The table gives the electron affinity, ionisation energy, band gap and surface energy of 10 films with (010) faces, all of which I computed at the PBEsol level using VASP.

```json
[
  {"crystal": "LaNbO4(010)", "crystal structure": "C2/c", "film": "17.1 Å", "electron affinity (eV)": 3.4, "ionisation energy (eV)": 6.9, "band gap (eV)": 3.508, "surface energy (J/m²)": 1.001},
  {"crystal": "NaLiY2Se4(010)", "crystal structure": "C2/m", "film": "6.1 Å", "electron affinity (eV)": 3.3, "ionisation energy (eV)": 4.4, "band gap (eV)": 1.163, "surface energy (J/m²)": 0.898},
  {"crystal": "Si2GeC(010)", "crystal structure": "Cm", "film": "6.8 Å", "electron affinity (eV)": 4.7, "ionisation energy (eV)": 5.0, "band gap (eV)": 0.306, "surface energy (J/m²)": 1.207},
  {"crystal": "BaSrI2F2(010)", "crystal structure": "P2_1/m", "film": "6.8 Å", "electron affinity (eV)": 1.6, "ionisation energy (eV)": 5.6, "band gap (eV)": 4.043, "surface energy (J/m²)": 0.333},
  {"crystal": "Li2HfO3(010)", "crystal structure": "C2/c", "film": "13.4 Å", "electron affinity (eV)": 2.4, "ionisation energy (eV)": 5.5, "band gap (eV)": 3.125, "surface energy (J/m²)": 2.678},
  {"crystal": "GaIn3P4(010)", "crystal structure": "Cm", "film": "6.1 Å", "electron affinity (eV)": 4.4, "ionisation energy (eV)": 5.5, "band gap (eV)": 1.140, "surface energy (J/m²)": 0.667},
  {"crystal": "Ga2AsP(010)", "crystal structure": "Cm", "film": "5.9 Å", "electron affinity (eV)": 4.6, "ionisation energy (eV)": 5.5, "band gap (eV)": 0.891, "surface energy (J/m²)": 0.738},
  {"crystal": "Ga3SbAs2(010)", "crystal structure": "Imm2", "film": "12.4 Å", "electron affinity (eV)": 4.1, "ionisation energy (eV)": 4.6, "band gap (eV)": 0.498, "surface energy (J/m²)": 0.689},
  {"crystal": "AlIn4Sb2P3(010)", "crystal structure": "R3m", "film": "8.6 Å", "electron affinity (eV)": 4.0, "ionisation energy (eV)": 5.0, "band gap (eV)": 1.002, "surface energy (J/m²)": 0.532},
  {"crystal": "MgZnO2(010)", "crystal structure": "C2/m", "film": "6.0 Å", "electron affinity (eV)": 3.9, "ionisation energy (eV)": 4.9, "band gap (eV)": 1.017, "surface energy (J/m²)": 1.863}
]
```

- The band gap ranges from 0.306 eV for Si2GeC(010) to 4.043 eV for BaSrI2F2(010).
- Crystals with a larger electron affinity tend to have a smaller band gap.
- Compare GaIn3P4(010) and AlIn4Sb2P3(010). The electron affinity of GaIn3P4(010) is larger (4.4 eV against 4.0 eV), but its band gap is larger (1.140 eV against 1.002 eV), contrary to the tendency.
- Averaged over the 3 crystals that contain oxygen, the band gap is 2.550 eV. The remaining crystals average 1.292 eV.